**Results for crystals of space group Fmm2 that contain sulfur: lattice parameter b and lattice parameter a**

The table below lists the lattice parameter b and lattice parameter a of 8 crystals of space group Fmm2 that contain sulfur, all calculated with PET-OMat-S+D3(BJ) in UPET 0.3.1. Keep in mind that these results say nothing about whether each crystal can be made. Some are known only from calculations.

| crystal | b (Å) | a (Å) |
|---|---|---|
| Mg2Hg2SeS3 | 8.3343 | 8.3186 |
| Zn2Cd2SeS3 | 8.0226 | 7.9660 |
| MgZn3Se2S2 | 7.9220 | 7.8763 |
| Mg3ZnSe2S2 | 8.1025 | 8.0562 |
| Zn2Cd2Se3S | 8.2133 | 8.1652 |
| Mg2Hg2Se3S | 8.5247 | 8.5186 |
| Cu2WSe2S2 | 7.7974 | 7.5842 |
| CoCu2SnS4 | 7.5804 | 7.5871 |

Looking at lattice parameter a and lattice parameter b side by side, most crystals with a larger lattice parameter a also show a larger lattice parameter b. One exception is CoCu2SnS4. Its lattice parameter a is larger than that of Cu2WSe2S2 (7.5871 Å against 7.5842 Å), yet its lattice parameter b is smaller (7.5804 Å against 7.7974 Å). The largest lattice parameter b in this set belongs to Mg2Hg2Se3S (8.5247 Å). The smallest belongs to CoCu2SnS4 (7.5804 Å).